## Table of density, effective hole mass and mean nearest-neighbour distance for crystals that contain gallium

Each of the 9 crystals that contain gallium in the table was calculated with PBE in VASP, and the columns give the density, effective hole mass and mean nearest-neighbour distance that came out. The volumes from PBE are usually slightly too large, which leaves the densities slightly too low.

| crystal | density (g/cm³) | hole mass (mₑ) | mean nearest-neighbour distance (Å) |
|---|---|---|---|
| LaGa2BiO6 (R32) | 7.98 | 1.505 | 2.08 |
| AlGa5N6 (R3) | 5.50 | 0.454 | 1.94 |
| Y2Al2GaInN6 (P1) | 5.01 | 1.596 | 2.00 |
| Al3Ga5N8 (P3m1) | 4.96 | 0.670 | 1.93 |
| ScGa2BN4 (Pm) | 4.86 | 0.463 | 1.80 |
| AlGa2BAs4 (Pm) | 4.71 | 0.124 | 2.29 |
| Al2GaSb3 (I-4m2) | 4.48 | 0.102 | 2.70 |
| AlGaIn2Te2S2 (C2) | 4.47 | 0.437 | 2.61 |
| Ga7AsP6 (R3m) | 4.18 | 0.218 | 2.39 |

The highest density belongs to LaGa2BiO6 (7.98 g/cm³), the lowest density to Ga7AsP6 (4.18 g/cm³). The density and the effective hole mass broadly move together here. Where the density is higher, the effective hole mass is mostly larger too. An example that breaks the trend is AlGa5N6, which has a higher density than Al3Ga5N8 (5.50 g/cm³ and 4.96 g/cm³) but an effective hole mass that is smaller (0.454 mₑ and 0.670 mₑ). We see the same kind of deviation for AlGa2BAs4 relative to AlGaIn2Te2S2. Its density is higher (4.71 g/cm³, compared with 4.47 g/cm³ for AlGaIn2Te2S2), and still its effective hole mass is smaller, at 0.124 mₑ as opposed to 0.437 mₑ.